Below are density of states near the Fermi level and outward shift of the neighbours of 10 point defects in crystals that contain barium. The values come from PBE calculations run in VASP.

| crystal | crystal structure | defect | DOS within 0.4 eV of the Fermi level (states/eV per atom) | mean outward shift of neighbours (Å) |
|---|---|---|---|---|
| Ba6NaSc | P-6m2 | Sc-on-Ba antisite (site 2 of 2), cell of 24 atoms | 1.9 | -0.2 |
| Ba2NbSnO6 | P4/mmm | O vacancy (next to 2 Sn), cell of 29 atoms | 0.1 | -0.1 |
| CsBaSb4 | Pm | Ba vacancy, cell of 35 atoms | 0.4 | 0.0 |
| Ba2Ca2Cu3HgO8 | P4/mmm | Cu-on-Ca antisite, cell of 32 atoms | 0.3 | 0.0 |
| BaHfAl4 | R3m | Al-on-Hf antisite, +1% biaxial strain in the (111) plane, cell of 24 atoms | 0.6 | 0.1 |
| Ba2LaCu3O7 | Pmmm | O vacancy (site 4 of 4), cell of 25 atoms | 0.3 | 0.1 |
| Ba2YTi3O8 | P4/mmm | O vacancy (site 3 of 3), cell of 27 atoms | 0.3 | 0.2 |
| Ba3N | P6_3/mcm | N vacancy, cell of 23 atoms | 1.1 | 0.2 |
| Ba2TiNbO6 | P4/mmm | Ti vacancy, cell of 39 atoms | 0.0 | 0.2 |
| BaPtP | P2_13 | Pt-on-P antisite, cell of 24 atoms | 0.4 | 0.3 |

The table gives no clear connection between density of states near the Fermi level and outward shift of the neighbours. The largest outward shift of the neighbours in the table belongs to the Pt-on-P antisite in BaPtP (0.3 Å), the smallest to the Sc-on-Ba antisite in Ba6NaSc (-0.2 Å).